The table lists the formation energy, volume per atom and maximum zone-centre phonon frequency without LO shift of 10 crystals that contain arsenic, calculated with PET-OMAD-S in UPET. The column for mean atomic mass is derived from the formula, not from the calculations.

```
crystal             formation energy (eV/atom)  volume per atom (Å³)  mean atomic mass (u)  max. phonon at Γ, no LO shift (cm⁻¹)
YCuAs2 (P4/nmm)                          -0.87                 18.10                 75.57                                217.03
CaAgAs (P-62m)                           -0.81                 20.63                 74.29                                230.86
Ga2SbAs (R3m)                            -0.19                 25.58                 84.03                                244.16
YScAl2As4 (R-3m)                         -0.81                 19.94                 60.94                                291.17
In6SbAs2P3 (P-4m2)                       -0.16                 27.73                 87.79                                309.20
Ca2ZnAs2 (I4/mmm)                        -0.81                 27.08                 59.08                                336.64
AlGa3As3P (Pm)                           -0.36                 22.08                 61.49                                406.16
Al3GaAs3P (R3m)                          -0.42                 22.21                 50.80                                428.06
In5AsP2N2 (I-4m2)                         0.01                 21.50                 73.90                                437.45
In3BAs2P2 (R3m)                           0.04                 23.11                 70.88                                690.32
```

There is a tendency for the maximum zone-centre phonon frequency without LO shift to be higher where the formation energy is higher. The tendency does not hold for Ga2SbAs and Ca2ZnAs2. Although Ga2SbAs has a higher formation energy, -0.19 eV/atom compared with -0.81 eV/atom, its maximum zone-centre phonon frequency without LO shift of 244.16 cm⁻¹ is lower than the 336.64 cm⁻¹ of Ca2ZnAs2. The mean formation energy is -0.04 eV/atom among the 3 crystals that contain indium and -0.61 eV/atom among the others. The formation energy is highest for In3BAs2P2 and lowest for YCuAs2. These calculations do not establish that every crystal considered here can be made. Some are known only on paper.